## Elastic constant C33, mean nearest-neighbour distance and elastic constant C44 across crystals of space group P3m1

Here we have 11 crystals of space group P3m1, and the table gives their elastic constant C33, mean nearest-neighbour distance and elastic constant C44 as we calculate them with SevenNet-0 in SevenNet 0.13.0.

| crystal | C33 (GPa) | mean nearest-neighbour distance (Å) | C44 (GPa) |
|---|---|---|---|
| Ga3CoCu | 198.08 | 2.431 | 21 |
| AlGaInP3 | 122.46 | 2.414 | 26 |
| Al3NiPt | 239.13 | 2.485 | 31 |
| Mg6TeSe5 | 69.19 | 2.613 | 15 |
| MgZn2SeS2 | 107.44 | 2.404 | 21 |
| In2CO | 147.34 | 2.198 | 36 |
| GaBP2 | 225.66 | 2.058 | 39 |
| Zn5HgSe2S4 | 105.36 | 2.390 | 20 |
| ScAlInN3 | 365.11 | 2.192 | 77 |
| Mg5HgSe2S4 | 69.32 | 2.499 | 14 |
| InNi2CuBi | 66.49 | 2.564 | 19 |

When the elastic constant C44 goes up, the mean nearest-neighbour distance mostly goes down. Take Al3NiPt and Zn5HgSe2S4. The elastic constant C44 of Al3NiPt is higher, 31 GPa against 20 GPa, but its mean nearest-neighbour distance, 2.485 Å, is larger than that of Zn5HgSe2S4, 2.390 Å.